Results for point defects in crystals that contain titanium: change in volume per atom and distance to the site's neighbours

The table lists the change in volume per atom and distance to the site's neighbours of 12 point defects in crystals that contain titanium, calculated with GFN1-xTB in tblite 0.8.0.

```
crystal  crystal structure                                                               defect  change in volume (%)  mean distance to neighbours (Å)
Ti6C5N                C2/m                                            S-doped, cell of 36 atoms                  2.96                           2.3273
Ti5CN4                R-3m                                                               20% Zr                  1.85                           2.1427
TiC              rock salt                                           Nb-doped, cell of 54 atoms                 -1.90                           2.1674
Ti8C5                 R-3m                                                             3.12% Zr                  0.31                           2.2503
Ti5C2N3             I4/mmm                                                               20% Hf                  3.26                           2.1836
TiS                WC type                                           Cl-doped, cell of 54 atoms                  3.02                           2.8235
Ti6CN5                C2/m                                            F-doped, cell of 24 atoms                  2.11                           2.2290
Ti3CN2              P2_1/m                                                              12.5% B                  1.49                           2.1527
TiN                 I4/mmm                      25% C, −0.75% biaxial strain in the (001) plane                  1.56                           2.0868
Ti                    Cmmm  Hf-doped, +3% biaxial strain in the (10-10) plane, cell of 36 atoms                  0.57                           3.0840
Ti2CN                 C2/m                                                                25% O                  0.92                           2.1629
Ti2N              P4_2/mnm                                            O-doped, cell of 24 atoms                  0.40                           2.1066
```

- With 3.0840 Å, the distance to the site's neighbours of Hf-doped Ti is the largest in the table. The distance to the site's neighbours of TiN with 25% C, 2.0868 Å, is the smallest.
- No clear connection between the change in volume per atom and the distance to the site's neighbours can be read from this table.
- The 8 crystals that contain nitrogen have a mean distance to the site's neighbours of 2.1740 Å. For the others, the mean is 2.5813 Å.